**Computed values of change in volume per atom and distance to the site's neighbours for point defects in crystals that contain silicon**

The table below lists the change in volume per atom and distance to the site's neighbours of 8 point defects in crystals that contain silicon, all of which I calculated with PBE in VASP.

```
crystal,crystal structure,defect,change in volume (%),mean distance to neighbours (Å)
SiSn,R3m,20% Ga,0.84,2.638
WSiC2,P6_3mc,12.5% Bi,3.70,2.289
SiGe2Sn,R3m,14.3% Bi,1.88,2.759
Si2GeC,R3m,"B-doped, cell of 28 atoms",1.14,2.083
HfTiSi2,Pmc2_1,25% Ta,0.00,2.711
SiC,I-4m2,"6.25% B, +1% biaxial strain in the (001) plane",-1.32,1.769
Si2Sn,I-4m2,25% As,3.75,2.474
SnSiO4,Cmmm,12.5% Ga,1.75,2.010
```

Comparing the change in volume per atom with the distance to the site's neighbours, I did not see a consistent pattern in these crystals. Of all the crystals in the table, Si2Sn with 25% As has the largest change in volume per atom (3.75 %) and SiC with 6.25% B the smallest (-1.32 %).